Table of computed maximum shift of a host atom and defect formation energy for point defects in crystals that contain oxygen

Calculations with PBEsol in GPAW 26.7.0 provided the maximum shift of a host atom and defect formation energy of the 6 point defects in crystals that contain oxygen collected in the following table.

| crystal | crystal structure | defect | max. shift of a host atom (Å) | defect formation energy (eV) |
|---|---|---|---|---|
| RuO2 | P4_2/mnm | H interstitial, cell of 25 atoms | 0.3 | -0.3 |
| WO3 | ReO3 type | H interstitial, cell of 33 atoms | 0.0 | 2.4 |
| SiGeO4 | P-42_1m | O vacancy (next to 1 Ge and 2 Si), cell of 23 atoms | 0.4 | 5.1 |
| Ba2ZrSnO6 | P4/mmm | O vacancy (next to 2 Zr), cell of 29 atoms | 0.2 | 6.5 |
| CaCd3O4 | P4/mmm | Ca vacancy, cell of 31 atoms | 0.2 | 8.3 |
| In2CdO4 | spinel | In vacancy, cell of 27 atoms | 0.3 | 8.8 |

In the present set, the maximum shift of a host atom offers no clear indication of the defect formation energy. Of all the entries, the O vacancy in SiGeO4 shows the largest maximum shift of a host atom (0.4 Å), while the H interstitial in WO3 shows the smallest maximum shift of a host atom (0.0 Å).

The defects are neutral, and their energies correspond to the exchange of atoms with the elements in their pure form.